Ionisation energy, electron affinity, minimum direct gap and mean nearest-neighbour distance for films with (110) faces

Each row is one of 19 films with (110) faces. The columns hold ionisation energy, electron affinity, minimum direct gap and mean nearest-neighbour distance. The values come from PBE calculations run in GPAW.

```json
[
  {"crystal": "GaSb(110)", "crystal structure": "zinc blende", "film": "13.2 Å", "ionisation energy (eV)": 4.50, "electron affinity (eV)": 4.085, "minimum direct gap (eV)": 0.55, "mean nearest-neighbour distance (Å)": 2.6778},
  {"crystal": "YIrC2(110)", "crystal structure": "Amm2", "film": "8.5 Å", "ionisation energy (eV)": 3.64, "electron affinity (eV)": 3.377, "minimum direct gap (eV)": 0.34, "mean nearest-neighbour distance (Å)": 1.8196},
  {"crystal": "NaC(110)", "crystal structure": "I4_1/acd", "film": "4.8 Å", "ionisation energy (eV)": 4.63, "electron affinity (eV)": 0.938, "minimum direct gap (eV)": 3.72, "mean nearest-neighbour distance (Å)": 1.8828},
  {"crystal": "GeSe2(110)", "crystal structure": "I-42d", "film": "15.0 Å", "ionisation energy (eV)": 6.13, "electron affinity (eV)": 4.719, "minimum direct gap (eV)": 1.41, "mean nearest-neighbour distance (Å)": 2.3539},
  {"crystal": "CuCl(110)", "crystal structure": "zinc blende", "film": "7.7 Å", "ionisation energy (eV)": 5.28, "electron affinity (eV)": 3.564, "minimum direct gap (eV)": 1.72, "mean nearest-neighbour distance (Å)": 2.2259},
  {"crystal": "ZnTe(110)", "crystal structure": "zinc blende", "film": "10.9 Å", "ionisation energy (eV)": 5.19, "electron affinity (eV)": 3.561, "minimum direct gap (eV)": 1.63, "mean nearest-neighbour distance (Å)": 2.6304},
  {"crystal": "CsTlBrCl(110)", "crystal structure": "P4mm", "film": "13.7 Å", "ionisation energy (eV)": 5.16, "electron affinity (eV)": 1.871, "minimum direct gap (eV)": 3.29, "mean nearest-neighbour distance (Å)": 3.1360},
  {"crystal": "ZnSe(110)", "crystal structure": "zinc blende", "film": "6.0 Å", "ionisation energy (eV)": 5.71, "electron affinity (eV)": 3.792, "minimum direct gap (eV)": 1.91, "mean nearest-neighbour distance (Å)": 2.4299},
  {"crystal": "AlP(110)", "crystal structure": "zinc blende", "film": "5.8 Å", "ionisation energy (eV)": 5.58, "electron affinity (eV)": 5.142, "minimum direct gap (eV)": 0.58, "mean nearest-neighbour distance (Å)": 2.3562},
  {"crystal": "CsKSnCl6(110)", "crystal structure": "F-43m", "film": "7.4 Å", "ionisation energy (eV)": 7.18, "electron affinity (eV)": 4.384, "minimum direct gap (eV)": 2.79, "mean nearest-neighbour distance (Å)": 2.6810},
  {"crystal": "MgSnPb4S6(110)", "crystal structure": "P2/m", "film": "3.6 Å", "ionisation energy (eV)": 3.83, "electron affinity (eV)": 3.563, "minimum direct gap (eV)": 0.84, "mean nearest-neighbour distance (Å)": 2.6091},
  {"crystal": "HfC(110)", "crystal structure": "zinc blende", "film": "3.6 Å", "ionisation energy (eV)": 3.75, "electron affinity (eV)": 3.151, "minimum direct gap (eV)": 0.67, "mean nearest-neighbour distance (Å)": 2.0724},
  {"crystal": "CdS(110)", "crystal structure": "zinc blende", "film": "12.6 Å", "ionisation energy (eV)": 5.99, "electron affinity (eV)": 4.516, "minimum direct gap (eV)": 1.48, "mean nearest-neighbour distance (Å)": 2.5154},
  {"crystal": "CuBS2(110)", "crystal structure": "I-42d", "film": "7.1 Å", "ionisation energy (eV)": 5.35, "electron affinity (eV)": 3.894, "minimum direct gap (eV)": 1.51, "mean nearest-neighbour distance (Å)": 1.9811},
  {"crystal": "SrS(110)", "crystal structure": "rock salt", "film": "4.2 Å", "ionisation energy (eV)": 4.64, "electron affinity (eV)": 1.973, "minimum direct gap (eV)": 2.66, "mean nearest-neighbour distance (Å)": 2.8130},
  {"crystal": "Na2ClF(110)", "crystal structure": "P4/mmm", "film": "5.3 Å", "ionisation energy (eV)": 6.93, "electron affinity (eV)": 1.813, "minimum direct gap (eV)": 5.12, "mean nearest-neighbour distance (Å)": 2.4360},
  {"crystal": "MgTe(110)", "crystal structure": "zinc blende", "film": "20.7 Å", "ionisation energy (eV)": 5.82, "electron affinity (eV)": 3.386, "minimum direct gap (eV)": 2.43, "mean nearest-neighbour distance (Å)": 2.7883},
  {"crystal": "SiO2(110)", "crystal structure": "I-4", "film": "6.3 Å", "ionisation energy (eV)": 8.13, "electron affinity (eV)": 4.659, "minimum direct gap (eV)": 3.48, "mean nearest-neighbour distance (Å)": 1.5987},
  {"crystal": "YScInN3(110)", "crystal structure": "I4mm", "film": "4.7 Å", "ionisation energy (eV)": 3.58, "electron affinity (eV)": 3.050, "minimum direct gap (eV)": 0.53, "mean nearest-neighbour distance (Å)": 2.2235}
]
```

No clear trend links minimum direct gap and mean nearest-neighbour distance in these data. The mean nearest-neighbour distance ranges from 1.5987 Å for SiO2(110) to 3.1360 Å for CsTlBrCl(110).